Set out below are the volume per atom and band gap of 6 crystals of space group P6_3mc. Every value was calculated with CP2K 2026.2, using optB88-vdW.

\begin{tabular}{lrr}
\hline
crystal & volume per atom (Å³) & band gap (eV) \\
\hline
WSe2 & 21.470 & 1.07 \\
MoN & 10.196 & 0.00 \\
GaInS2 & 24.703 & 0.70 \\
Al2SeS & 23.718 & 1.30 \\
HfSiC2 & 13.097 & 1.09 \\
ReTeS & 21.642 & 0.00 \\
\hline
\end{tabular}

Within this table, the volume per atom and the band gap show no clear relation to one another.